The formation energy, shear modulus, bulk modulus and maximum atomic spin moment of 8 crystals that contain ruthenium are given below. These values come from calculations with PBEsol in the unnamed code.

```
crystal     structure  formation energy (eV/atom)  shear modulus (GPa)  bulk modulus (GPa)  max. spin moment of an atom (μB)
VFeRu2        Heusler                      -0.064                108.5               253.1                              2.91
TaFeRu2       Heusler                      -0.136                110.2               259.3                              3.17
Mn2PtRuP2      Pmn2_1                      -0.476                 69.3               203.8                              2.93
Ba2TlRuO6       Fm-3m                      -1.739                 59.3               133.0                              1.63
BaCaAlRuO6      F-43m                      -2.342                101.2               175.8                              1.37
Sr2LaRuO6         R-3                      -2.429                 41.3               126.7                              1.51
Sr2TiRuO6       Fm-3m                      -2.589                101.1               190.0                              1.12
Ba2ZrRuO6       Fm-3m                      -2.651                 97.0               177.4                              1.05
```

There is a general trend between the maximum atomic spin moment and the formation energy. It is not strict, but a larger maximum atomic spin moment mostly means a higher formation energy. An exception to the trend: TaFeRu2 has a larger maximum atomic spin moment than VFeRu2 (3.17 μB against 2.91 μB), but a lower formation energy (-0.136 eV/atom against -0.064 eV/atom). For VFeRu2 the formation energy is -0.064 eV/atom, the highest value in the table. For Ba2ZrRuO6 it is -2.651 eV/atom, the lowest value. Consider only the 5 crystals that contain oxygen. Their mean formation energy comes to -2.350 eV/atom. The remaining crystals give a mean of -0.225 eV/atom. The calculations describe the crystals, but not whether they can be made. Some of these crystals have never existed outside of calculations.